**Crystals with the zinc-blende structure, minimum direct gap, lattice parameter a and density**

I ran PBE+D4 calculations in CP2K for 9 crystals with the zinc-blende structure, and the table collects their minimum direct gap, lattice parameter a and density. The mean atomic mass is not a calculated result. It follows from the formula.

```
crystal  mean atomic mass (u)  minimum direct gap (eV)  a (Å)  density (g/cm³)
GaAs                       72                    0.369  5.683            5.236
CuCl                       49                    0.532  5.373            4.240
InP                        73                    0.553  5.906            4.699
CdSe                       96                    0.555  6.136            5.502
CdTe                      120                    0.745  6.551            5.670
AlAs                       51                    2.015  5.672            3.709
MgSe                       52                    2.386  5.974            3.218
BAs                        43                    3.330  4.771            5.243
BP                         21                    3.467  4.500            3.046
```

Crystals with a higher density mostly have a higher mean atomic mass as well, though not in every case. BAs does not fit the trend. Compared with MgSe, its density is higher (5.243 g/cm³ against 3.218 g/cm³), while its mean atomic mass is lower (43 u against 52 u). Volume per atom: 26.647 Å³ for MgSe, 13.576 Å³ for BAs. This is why MgSe ends up less dense despite its heavier atoms. Density is mass per atom divided by volume per atom, and the volume ratio wins. BAs 5.243 g/cm³, AlAs 3.709 g/cm³, GaAs 5.236 g/cm³: here the density shows no steady trend down the group. Density ranges from 3.046 g/cm³ for BP up to 5.670 g/cm³ for CdTe.